Computed defect formation energy and density of states near the Fermi level across carbon vacancies in crystals that contain carbon

Below are 12 carbon vacancies in crystals that contain carbon with their defect formation energy and density of states near the Fermi level, as calculated using the unnamed code with r2SCAN.

```
crystal      crystal structure                                                                               defect  defect formation energy (eV)  DOS within 0.4 eV of the Fermi level (states/eV per atom)
Nb2Si3C5                  Imm2                                            C vacancy (site 2 of 3), cell of 29 atoms                         0.614                                                       0.38
Si5Ge3SnC3                  Cm                                           C vacancy (next to 3 Si), cell of 23 atoms                         0.709                                                       0.13
ZrHf2TiC2N2             P4/mmm                                                          C vacancy, cell of 31 atoms                         1.968                                                       0.29
Si9GeC4                     Cm                                            C vacancy (site 1 of 4), cell of 41 atoms                         1.694                                                       0.13
Hf2Ti4C3N3                  Cm                                            C vacancy (site 3 of 3), cell of 23 atoms                         1.540                                                       0.33
TaNb3C3                    R3m  C vacancy (site 1 of 3), +1.5% biaxial strain in the (0001) plane, cell of 27 atoms                         2.031                                                       0.43
LuYB4C4                   P4/m                                                          C vacancy, cell of 39 atoms                         3.572                                                       0.17
Si4Ge3SnC2                  Cm                                           C vacancy (next to 2 Si), cell of 29 atoms                         1.264                                                       0.14
TiVC2                   P4/mmm                                   C vacancy (next to 4 Ti and 2 V), cell of 31 atoms                         0.590                                                       0.38
Ti2CN                     Pmmn                                                          C vacancy, cell of 31 atoms                         1.308                                                       0.31
Zr2Ta5C7                  C2/m                                            C vacancy (site 2 of 4), cell of 27 atoms                         0.801                                                       0.29
Zr2W2C3                    R3m                                            C vacancy (site 1 of 3), cell of 27 atoms                         1.915                                                       0.37
```

At the top of the defect formation energy range sits the C vacancy in LuYB4C4 with 3.572 eV. At the bottom is the C vacancy in TiVC2 with 0.590 eV. Sorting by density of states near the Fermi level does not bring the defect formation energies into any recognisable pattern. For these neutral defects, the energies assume exchange of atoms with the pure elements.